Band gap, electron affinity and ionisation energy of films with (110) faces, calculated values

The table below gives the band gap, electron affinity and ionisation energy of 21 films with (110) faces, as calculated with HSE06@PBE in GPAW. Structural relaxation preceded these calculations and was carried out with r2SCAN.

| crystal | crystal structure | film | band gap (eV) | electron affinity (eV) | ionisation energy (eV) |
|---|---|---|---|---|---|
| BaSe(110) | rock salt | 6.9 Å | 1.90 | 2.18 | 4.08 |
| Pb2SeS(110) | P4/mmm | 6.0 Å | 2.07 | 2.72 | 4.79 |
| SiGe(110) | zinc blende | 9.8 Å, H-capped | 1.67 | 3.14 | 4.81 |
| PbS(110) | rock salt | 12.5 Å | 1.70 | 3.23 | 4.92 |
| AlSb(110) | zinc blende | 13.2 Å | 1.29 | 3.86 | 5.15 |
| Na2Se(110) | antifluorite | 19.3 Å | 2.83 | 2.43 | 5.26 |
| AlAs(110) | zinc blende | 12.0 Å | 1.70 | 4.03 | 5.74 |
| AlN(110) | zinc blende | 4.6 Å | 2.86 | 3.20 | 6.05 |
| ZnSiP2(110) | I-42d | 9.5 Å | 1.70 | 4.36 | 6.07 |
| SnSeS(110) | Imma | 5.3 Å | 1.86 | 4.49 | 6.34 |
| ZnSe(110) | zinc blende | 6.0 Å | 2.92 | 3.44 | 6.36 |
| LiGaSe2(110) | I-42d | 6.2 Å | 3.33 | 3.20 | 6.53 |
| Zn2CdS3(110) | Cmc2_1 | 11.7 Å | 3.18 | 3.62 | 6.79 |
| MgSe(110) | zinc blende | 12.6 Å | 3.68 | 3.18 | 6.86 |
| ZnS(110) | zinc blende | 15.4 Å | 3.48 | 3.39 | 6.87 |
| Cs2PtBr6(110) | Fm-3m | 11.3 Å | 2.39 | 4.74 | 7.13 |
| Zn3SO2(110) | Cmc2_1 | 5.1 Å | 3.40 | 3.98 | 7.38 |
| Si2N2O(110) | Cmc2_1 | 9.4 Å | 5.17 | 2.47 | 7.64 |
| SiO2(110) | C222_1 | 13.2 Å | 3.71 | 3.94 | 7.66 |
| Nb2O5(110) | C2/m | 11.0 Å | 4.28 | 3.56 | 7.84 |
| SnSiO4(110) | C222_1 | 5.1 Å | 4.52 | 5.04 | 9.56 |

As a rule, the ionisation energy and the band gap rise together in this table, although individual crystals may depart from this. An exception is found in AlSb(110) and BaSe(110). The ionisation energy of AlSb(110) is higher (5.15 eV against 4.08 eV), but its band gap, at 1.29 eV, is smaller than that of BaSe(110), at 1.90 eV. Of the crystals listed, 5 contain oxygen. Their mean band gap is 4.22 eV, compared with 2.41 eV for the others.